# Table of ionisation energy and electron affinity for films with (110) faces

For 11 films with (110) faces, ionisation energy and electron affinity as calculated with r2SCAN using VASP. Structures were relaxed beforehand with PBEsol.

```
crystal         crystal structure             film  ionisation energy (eV)  electron affinity (eV)
SnO2(110)                  rutile            6.8 Å                   8.099                   6.527
TiSnS4(110)                  Imma           10.0 Å                   6.465                   5.326
TaReTe2S2(110)               Imm2            5.1 Å                   4.884                   4.865
CdGeP2(110)                 I-42d            6.1 Å                   5.620                   4.864
ZrGeTe4(110)               Cmc2_1           11.5 Å                   4.879                   4.223
GaP(110)              zinc blende            7.7 Å                   5.599                   4.147
ZrSiO4(110)                 F-43m            5.8 Å                   5.530                   3.898
GeSn(110)             zinc blende  8.6 Å, H-capped                   4.626                   3.619
CaTe(110)               rock salt           20.0 Å                   4.480                   2.841
Sc4AlN5(110)               I4/mmm            6.6 Å                   3.674                   2.788
Y2Sc3N5(110)               I4/mmm            4.7 Å                   3.086                   2.228
```

- Crystals with a higher ionisation energy mostly have a larger electron affinity.
- An exception is GaP(110): its ionisation energy is higher than that of TaReTe2S2(110) (5.599 eV against 4.884 eV), yet its electron affinity is smaller (4.147 eV against 4.865 eV).
- Ionisation energy ranges from 3.086 eV for Y2Sc3N5(110) to 8.099 eV for SnO2(110).